Computed surface energy and mean nearest-neighbour distance for films that contain nitrogen

Using SevenNet-l3i5 as implemented in SevenNet 0.13.0, we computed the surface energy and mean nearest-neighbour distance of 12 films that contain nitrogen. The table below summarizes these values.

| crystal | crystal structure | film | surface energy (J/m²) | mean nearest-neighbour distance (Å) |
|---|---|---|---|---|
| CdGeN2(11-20) | R3m | 5.0 Å | 0.74 | 1.913 |
| Zr4CN(100) | Cmmm | 7.6 Å | 1.27 | 2.237 |
| AlIn2N3(100) | Cmc2_1 | 5.1 Å | 1.33 | 1.976 |
| Zr2HfN3(001) | I4/mmm | 13.7 Å | 1.33 | 2.246 |
| TiSiN2O(010) | Cc | 8.7 Å | 1.45 | 1.698 |
| HfN(001) | rock salt | 11.3 Å | 1.46 | 2.207 |
| Sc3GaIn2N6(100) | C2/m | 14.5 Å | 1.49 | 2.148 |
| Ti2N(100) | rutile | 9.9 Å | 1.88 | 2.056 |
| Nb2Cr2CN(110) | P4mm | 4.3 Å | 2.03 | 2.020 |
| Ti2NbCN2(001) | Immm | 4.6 Å | 2.16 | 2.099 |
| Hf2NbN3(001) | Immm | 14.2 Å | 2.25 | 2.216 |
| NbN(11-20) | WC type | 4.4 Å | 2.84 | 2.080 |

The mean nearest-neighbour distance does not follow the surface energy in any evident way across this set. The 4 crystals that contain niobium have a mean surface energy of 2.32 J/m², while the others average 1.37 J/m².